Below are 12 crystals of space group Cm. Their density and mean nearest-neighbour distance come from PBEsol calculations carried out in Quantum ESPRESSO 7.5. Unlike the other columns, the mean atomic mass comes directly from the formula, not from the calculations.

```
crystal,mean atomic mass (u),density (g/cm³),mean nearest-neighbour distance (Å)
Sn2Bi2Te4Se,138.3,7.0,2.979
Ta2Nb2SbAs4P3,88.5,8.4,2.569
Al3InSbAs3,67.8,4.4,2.503
AlGa2Sb3As4P2,74.4,5.3,2.484
MgAu2SiSe3S,89.4,6.4,2.319
Zr2HfNb2N5,61.7,9.1,2.191
YScAlInN4,41.5,5.9,2.185
W3Mo5N8,71.5,12.0,2.139
HfTi5C3N3,41.3,6.9,2.107
Al2GaAsN2,37.8,4.5,2.004
HfTi2NbO8,41.3,5.3,1.902
Al3B3AsN5,21.5,3.4,1.642
```

Crystals with a higher mean atomic mass mostly have a larger mean nearest-neighbour distance as well. MgAu2SiSe3S and Al3InSbAs3 go against this tendency: MgAu2SiSe3S has the higher mean atomic mass (89.4 u against 67.8 u), yet its mean nearest-neighbour distance, 2.319 Å, is smaller than that of Al3InSbAs3, 2.503 Å. W3Mo5N8 and Zr2HfNb2N5 form a further exception: W3Mo5N8 has the higher mean atomic mass (71.5 u against 61.7 u), yet its mean nearest-neighbour distance of 2.139 Å is smaller than the 2.191 Å of Zr2HfNb2N5. The largest mean nearest-neighbour distance belongs to Sn2Bi2Te4Se, at 2.979 Å. The smallest belongs to Al3B3AsN5, at 1.642 Å.